# Table of effective hole mass, effective electron mass and minimum direct gap for crystals of three elements

For 9 crystals of three elements, the effective hole mass, effective electron mass and minimum direct gap were calculated with r2SCAN+rVV10, using VASP 6.6.1, and are summarised in the table. Structures relaxed previously with PBE were used for these calculations. The mean atomic mass follows directly from the formula of each crystal and is not a calculated result.

| crystal | hole mass (mₑ) | electron mass (mₑ) | mean atomic mass (u) | minimum direct gap (eV) |
|---|---|---|---|---|
| Zr3Ti2O10 (I4/mmm) | 0.649 | 2.10 | 35.29 | 1.843 |
| In6AsP5 (P3m1) | 0.164 | 0.05 | 76.56 | 0.587 |
| K2TeBr6 (Fm-3m) | 1.664 | 0.42 | 76.14 | 2.407 |
| In8As3P5 (Pm) | 0.108 | 0.04 | 81.14 | 0.475 |
| ScTaO4 (P2_1/c) | 1.408 | 1.42 | 48.32 | 4.144 |
| Cd2TeS (Cm) | 0.267 | 0.11 | 96.12 | 0.807 |
| Al6AsP5 (P3m1) | 0.408 | 0.34 | 32.64 | 2.406 |
| Sc2In3N5 (R-3m) | 0.429 | 0.19 | 50.44 | 1.838 |
| YIn4N5 (I4/m) | 0.580 | 0.12 | 61.82 | 1.036 |

The largest minimum direct gap in the table is found for ScTaO4 (4.144 eV), the smallest for In8As3P5 (0.475 eV). On the whole, the effective electron mass is larger where the minimum direct gap is larger, although the tendency is not strict. An exception is seen for K2TeBr6 and Zr3Ti2O10: K2TeBr6 has the larger minimum direct gap of the two (2.407 eV against 1.843 eV), yet its effective electron mass is smaller (0.42 mₑ against 2.10 mₑ). A mean minimum direct gap of 0.984 eV is obtained for the 4 crystals that contain indium, compared with 2.321 eV for the rest.